Using SIESTA with PBE+D3(BJ), the volume per atom and density were calculated for 14 crystals that contain aluminium, and the results are gathered in the table. Unlike the other columns, the mean atomic mass comes from the formula alone rather than from the calculations.

```json
[
  {"crystal": "AlB3N4", "structure": "Imm2", "volume per atom (Å³)": 9.93, "density (g/cm³)": 2.413, "mean atomic mass (u)": 14},
  {"crystal": "Al2PN", "structure": "R3m", "volume per atom (Å³)": 15.03, "density (g/cm³)": 2.733, "mean atomic mass (u)": 25},
  {"crystal": "Al4C3", "structure": "R-3m", "volume per atom (Å³)": 11.49, "density (g/cm³)": 2.973, "mean atomic mass (u)": 21},
  {"crystal": "AlN", "structure": "wurtzite", "volume per atom (Å³)": 10.47, "density (g/cm³)": 3.249, "mean atomic mass (u)": 20},
  {"crystal": "Al2GaSe2S", "structure": "Cm", "volume per atom (Å³)": 23.79, "density (g/cm³)": 3.650, "mean atomic mass (u)": 52},
  {"crystal": "AlGaIn2S6", "structure": "P-6m2", "volume per atom (Å³)": 21.11, "density (g/cm³)": 4.079, "mean atomic mass (u)": 52},
  {"crystal": "Al4BiSbP2", "structure": "Pmm2", "volume per atom (Å³)": 25.21, "density (g/cm³)": 4.122, "mean atomic mass (u)": 63},
  {"crystal": "Al3In3Se4S2", "structure": "Cm", "volume per atom (Å³)": 25.69, "density (g/cm³)": 4.339, "mean atomic mass (u)": 67},
  {"crystal": "GaAlN2", "structure": "P3m1", "volume per atom (Å³)": 11.06, "density (g/cm³)": 4.680, "mean atomic mass (u)": 31},
  {"crystal": "AlGa2In3Se4S2", "structure": "Cm", "volume per atom (Å³)": 25.84, "density (g/cm³)": 4.771, "mean atomic mass (u)": 74},
  {"crystal": "AlAgSi2N4", "structure": "I-4", "volume per atom (Å³)": 10.61, "density (g/cm³)": 4.831, "mean atomic mass (u)": 31},
  {"crystal": "AlGaIn2Sb4", "structure": "Pmm2", "volume per atom (Å³)": 32.28, "density (g/cm³)": 5.230, "mean atomic mass (u)": 102},
  {"crystal": "InAlN2", "structure": "Cm", "volume per atom (Å³)": 13.01, "density (g/cm³)": 5.417, "mean atomic mass (u)": 42},
  {"crystal": "AlInBiSb", "structure": "R3m", "volume per atom (Å³)": 33.93, "density (g/cm³)": 5.781, "mean atomic mass (u)": 118}
]
```

Of all entries, AlInBiSb shows the highest density, 5.781 g/cm³, and AlB3N4 the lowest, 2.413 g/cm³. The mean atomic mass and the density tend to rise together, with a higher mean atomic mass generally accompanied by a higher density. Al4BiSbP2 does not fit this tendency: its mean atomic mass is higher than that of AlAgSi2N4 (63 u against 31 u), yet its density is lower (4.122 g/cm³ against 4.831 g/cm³). Density is mean atomic mass divided by volume per atom, so Al4BiSbP2 can be less dense than AlAgSi2N4 despite its heavier atoms. Those atoms simply take up more room, at 25.21 Å³ per atom compared with 10.61 Å³. Likewise, the mean atomic mass of Al3In3Se4S2 (67 u) is higher than that of InAlN2 (42 u), even though the density of Al3In3Se4S2 is lower: 4.339 g/cm³ against 5.417 g/cm³. A volume per atom of 25.69 Å³ for Al3In3Se4S2, against 13.01 Å³ for InAlN2, is why Al3In3Se4S2 ends up less dense even though its atoms are heavier. Density is mean atomic mass divided by volume per atom, and here the volume difference outweighs the mass difference. The mean density is 4.936 g/cm³ among the 6 crystals that contain indium and 3.581 g/cm³ among the rest.